### Calculated volume per atom and density of crystals of two elements

The table lists the calculated volume per atom and density of 16 crystals of two elements, obtained with PET-MAD-S 1.6 in UPET. The mean atomic mass follows directly from the composition and is not a result of the calculations.

```
crystal  structure  volume per atom (Å³)  mean atomic mass (u)  density (g/cm³)
SiO2      P6_3/mmc                 16.89                  20.0             1.97
TiO2        P2_1/c                  9.83                  26.6             4.50
Si11C         Pmm2                 18.22                  26.7             2.44
Li3In        Fm-3m                 18.34                  33.9             3.07
MgTi          R-3m                 18.85                  36.1             3.18
MgZn     CsCl type                 17.19                  44.8             4.33
HgF2      fluorite                 14.24                  79.5             9.28
TiMo4         Fmmm                 15.85                  86.3             9.04
RuSe2       rutile                 20.33                  86.3             7.05
MgTe2         R-3m                 32.40                  93.2             4.78
WC       rock salt                 10.34                  97.9            15.72
TaAl     CsCl type                 16.34                 104.0            10.57
In3W         Fm-3m                 20.71                 132.1            10.59
ZrAu2       I4/mmm                 18.92                 161.7            14.19
AgAu3         Pmmn                 17.78                 174.7            16.32
Ta3W4           R3                 16.73                 182.6            18.13
```

The table shows no clear relation between mean atomic mass and volume per atom. Among these crystals the volume per atom is largest for MgTe2 (32.40 Å³) and smallest for TiO2 (9.83 Å³). The mean volume per atom is 22.81 Å³ for the 3 crystals that contain magnesium and 16.50 Å³ for the remainder.